### Calculated volume per atom, band gap and density for crystals of space group Imm2

For 7 crystals of space group Imm2 I calculated the volume per atom, band gap and density with PBE+D3(BJ), using CP2K. The results are in the table. The mean atomic mass needs no calculation beyond the formula itself.

\begin{tabular}{lrrrr}
\hline
crystal & volume per atom (Å³) & band gap (eV) & density (g/cm³) & mean atomic mass (u) \\
\hline
AlB7P8 & 16.3 & 0.2 & 2.235 & 21.90 \\
Al3SbP2 & 22.9 & 0.7 & 3.197 & 44.11 \\
Cu2GeSe3 & 21.7 & 0.0 & 5.565 & 72.77 \\
Sn2SeS3 & 24.3 & 0.5 & 4.701 & 68.76 \\
Ga2In3As3P2 & 25.2 & 0.0 & 5.075 & 77.06 \\
AlB7N8 & 9.5 & 2.8 & 2.352 & 13.42 \\
AlB7As8 & 18.6 & 0.4 & 3.916 & 43.88 \\
\hline
\end{tabular}

Sorting by band gap roughly reverses the order by mean atomic mass, since larger band gaps tend to come with lower mean atomic masses. One pair that does not fit is Al3SbP2 (band gap 0.7 eV, mean atomic mass 44.11 u) and AlB7P8 (band gap 0.2 eV, mean atomic mass 21.90 u). The band gap of Al3SbP2 is larger, and still its mean atomic mass is higher. I split the table: the 4 crystals that contain aluminium average 1.0 eV in band gap, the remaining ones 0.2 eV.

With PBE+D3(BJ), calculated band gaps tend to come out smaller than measured band gaps.